### Computed values of formation energies for crystals of space group Cmmm

I used GPAW with PBEsol to calculate the formation energies of 10 crystals of space group Cmmm. The table collects the results. The mean atomic mass in the table is not a calculated result. It follows from the formula.

| crystal | mean atomic mass (u) | formation energy (eV/atom) |
|---|---|---|
| TaWMo | 154 | -0.11 |
| Hf4TlSn2 | 165 | -0.08 |
| TiNbGe2 | 72 | -0.42 |
| TiVGe2 | 61 | -0.34 |
| HfTi2Pb3S9 | 79 | -0.88 |
| NbRuW2O8 | 57 | -2.02 |
| Mg2ZnSnO4 | 37 | -1.77 |
| In3Ni2Pd | 95 | -0.31 |
| TiTaGe2 | 94 | -0.35 |
| BiVO4 | 54 | -1.65 |

The mean atomic mass tends to grow with the formation energy, with some exceptions. One deviation concerns TiVGe2 and HfTi2Pb3S9: with -0.34 eV/atom against -0.88 eV/atom, TiVGe2 has the higher formation energy, yet its mean atomic mass, 61 u, is lower than the 79 u of HfTi2Pb3S9. In the series TiVGe2 -0.34 eV/atom, TiNbGe2 -0.42 eV/atom, TiTaGe2 -0.35 eV/atom, only one element changes, but the formation energy neither rises nor falls all the way. Averaged over the 3 crystals that contain oxygen, the formation energy is -1.81 eV/atom. For the rest it is -0.36 eV/atom. The formation energy of Hf4TlSn2, -0.08 eV/atom, is the highest in the table, and that of NbRuW2O8, -2.02 eV/atom, is the lowest.